The following table gives mean nearest-neighbour distance and surface energy for 13 films with (010) faces. The values were obtained with MACE-MPA-0, as implemented in MACE.

```
crystal          crystal structure    film  mean nearest-neighbour distance (Å)  surface energy (J/m²)
Y2Hf2O7(010)                  C2/m   4.7 Å                                 2.02                   1.35
TiSiN2O(010)                    Cc  11.6 Å                                 1.69                   1.25
La3YO6(010)                     Cm   5.8 Å                                 2.27                   1.09
HfTi3N4(010)                  C2/m   6.1 Å                                 2.03                   2.56
TaW(010)                      Cmmm   6.9 Å                                 2.77                   2.83
ZrHfTiN3(010)                 Imm2   6.7 Å                                 2.18                   1.39
Li2TiO3(010)                  C2/c  12.8 Å                                 1.96                   1.78
CaHfSi2(010)                  Amm2   4.0 Å                                 2.63                   1.30
NbWSi3Ge(010)                 Amm2   9.2 Å                                 2.59                   1.63
La2Al6AuPt(010)                 Cm   8.7 Å                                 2.65                   1.16
Mg2CdO3(010)                  Immm   4.4 Å                                 2.17                   0.57
CaO2(010)                     C2/c   8.9 Å                                 1.79                   1.52
In3Sb2As(010)                 Imm2  20.3 Å                                 2.74                   0.39
```

- Of the crystals listed, TaW(010) has the largest mean nearest-neighbour distance (2.77 Å) and TiSiN2O(010) the smallest (1.69 Å).
- In this table, the mean nearest-neighbour distance and the surface energy show no clear relation.
- Y2Hf2O7(010) and HfTi3N4(010) have almost the same mean nearest-neighbour distance (2.02 Å and 2.03 Å) but clearly different surface energy (1.35 J/m² and 2.56 J/m²).